Table of density and volume per atom for crystals that contain sulfur

Please find below the density and volume per atom of 15 crystals that contain sulfur, which I calculated with LDA in VASP 6.6.1. The column for mean atomic mass requires no calculation, since it follows from the formula.

```
crystal	density (g/cm³)	volume per atom (Å³)	mean atomic mass (u)
TlS (rock salt)	8.58	22.9	118
YS (rock salt)	5.05	19.9	60
HgS (zinc blende)	7.80	24.8	116
LaS (rock salt)	5.92	24.0	85
BaS (zinc blende)	3.42	41.2	85
CdS (rock salt)	6.34	18.9	72
CdS (P6_3/mmc)	5.27	22.8	72
CdS (NiAs type)	6.15	19.5	72
ZnS (rock salt)	5.26	15.4	49
Cd2S (P3m1)	6.04	23.6	86
FeS2 (Pnnm)	5.22	12.7	40
CaS (I4/mmm)	2.71	22.1	36
CdPbS2 (P4/mmm)	7.20	22.1	96
MoS2 (R-3m)	5.39	16.4	53
BaS (NiAs type)	4.47	31.5	85
```

Of the crystals in the table, TlS has the highest density, at 8.58 g/cm³, and CaS has the lowest density, at 2.71 g/cm³. The mean atomic mass and the density tend to rise together: crystals with a higher mean atomic mass mostly show a higher density. For BaS (zinc blende) and MoS2 the tendency is reversed. The mean atomic mass is 85 u for BaS (zinc blende) and 53 u for MoS2, while the density is 3.42 g/cm³ and 5.39 g/cm³, so that the density of BaS (zinc blende) is lower despite its higher mean atomic mass. The explanation for BaS (zinc blende) being less dense than MoS2, despite its heavier atoms, is the volume per atom: 41.2 Å³ for BaS (zinc blende) and 16.4 Å³ for MoS2. BaS (zinc blende) and Cd2S have nearly the same mean atomic mass (85 u and 86 u) but clearly different values of density (3.42 g/cm³ and 6.04 g/cm³).

With LDA, volumes usually come out slightly smaller than measured. The densities are correspondingly slightly too high.